## Calculated minimum optical phonon frequency and lattice parameter a of crystals of space group P-4m2 that contain sulfur

Below are 7 crystals of space group P-4m2 that contain sulfur. For each one the minimum optical phonon frequency and lattice parameter a were calculated with SevenNet-0, using SevenNet 0.13.0.

| crystal | min. optical phonon at Γ (cm⁻¹) | a (Å) |
|---|---|---|
| HfTi3S8 | -30 | 4.263 |
| Cd2SeS | 50 | 4.293 |
| HfPtS4 | -50 | 4.248 |
| LuTaS4 | 76 | 4.342 |
| Zr3HfS8 | 26 | 4.414 |
| MgZnS2 | 112 | 3.934 |
| ZrHf3S8 | 17 | 4.392 |

Of all the crystals, Zr3HfS8 has the largest lattice parameter a. It is 4.414 Å. At the other end stands MgZnS2, with 3.934 Å. Sort the crystals by lattice parameter a. The minimum optical phonon frequency then rises and falls without a clear trend. The mean lattice parameter a is 4.329 Å for the 4 crystals that contain hafnium. For the others it is 4.190 Å.

Negative entries in the phonon table are not negative frequencies. They stand for imaginary frequencies. An imaginary frequency shows that the structure is not stable in this form.